Below are the density of states near the Fermi level, lattice parameter b and net spin moment per atom for 6 crystals of space group Pmmm, calculated with vdW-DF-cx as implemented in VASP.

```json
[
  {"crystal": "NiPtRhRu", "DOS within 0.2 eV of the Fermi level (states/eV per atom)": 1.717, "b (Å)": 3.74, "net moment per atom (μB)": 0.13},
  {"crystal": "CoNiPtRu", "DOS within 0.2 eV of the Fermi level (states/eV per atom)": 1.676, "b (Å)": 3.70, "net moment per atom (μB)": 0.58},
  {"crystal": "MnFeCoNi", "DOS within 0.2 eV of the Fermi level (states/eV per atom)": 1.442, "b (Å)": 3.46, "net moment per atom (μB)": 1.03},
  {"crystal": "MnNiPtRu", "DOS within 0.2 eV of the Fermi level (states/eV per atom)": 1.119, "b (Å)": 3.74, "net moment per atom (μB)": 0.69},
  {"crystal": "FeCoNiPd", "DOS within 0.2 eV of the Fermi level (states/eV per atom)": 0.743, "b (Å)": 3.59, "net moment per atom (μB)": 1.37},
  {"crystal": "FeCoNiPt", "DOS within 0.2 eV of the Fermi level (states/eV per atom)": 0.735, "b (Å)": 3.62, "net moment per atom (μB)": 1.38}
]
```

The density of states near the Fermi level is highest for NiPtRhRu, at 1.717 states/eV per atom, and lowest for FeCoNiPt, at 0.735 states/eV per atom. The density of states near the Fermi level and the net spin moment per atom broadly run against each other here: where the first is higher, the second is usually smaller. This does not hold for MnFeCoNi and MnNiPtRu: the density of states near the Fermi level of MnFeCoNi is higher (1.442 states/eV per atom compared with 1.119 states/eV per atom), but its net spin moment per atom is larger, 1.03 μB against 0.69 μB. Splitting the table, the 3 crystals that contain iron come to a mean density of states near the Fermi level of 0.973 states/eV per atom, and the others to 1.504 states/eV per atom.